The mean nearest-neighbour distance, surface energy and work function in the following table are calculated values. They were obtained with PBE in SIESTA for 11 films with (001) faces.

```
crystal,crystal structure,film,mean nearest-neighbour distance (Å),surface energy (J/m²),work function (eV)
In3Ru(001),P4_2/mnm,10.8 Å,2.7259,1.29,4.02
Al(001),fcc,16.1 Å,2.8527,1.00,4.06
Sr2AuC(001),Cmcm,10.0 Å,2.7398,0.63,2.22
HfN(001),rock salt,9.1 Å,2.2151,1.65,1.87
Al2CuAg2(001),C2/m,13.9 Å,2.7262,1.09,3.84
RuSi(001),P2_13,9.4 Å,2.4274,2.22,4.51
Au2Pd(001),I4/mmm,17.8 Å,2.8008,1.26,4.80
TiB(001),Pnma,9.1 Å,2.0352,3.26,3.30
MgZn(001),C2/m,18.4 Å,2.7651,0.96,3.14
Cu(001),fcc,10.7 Å,2.5434,1.76,4.37
Na(001),Pm-3n,10.8 Å,3.3748,0.30,1.81
```

The mean nearest-neighbour distance and the surface energy tend to move in opposite directions in this table, although not every pair of crystals follows the pattern. One exception is Al(001), whose mean nearest-neighbour distance of 2.8527 Å is larger than the 2.7398 Å of Sr2AuC(001), whilst its surface energy, 1.00 J/m², is higher than 0.63 J/m².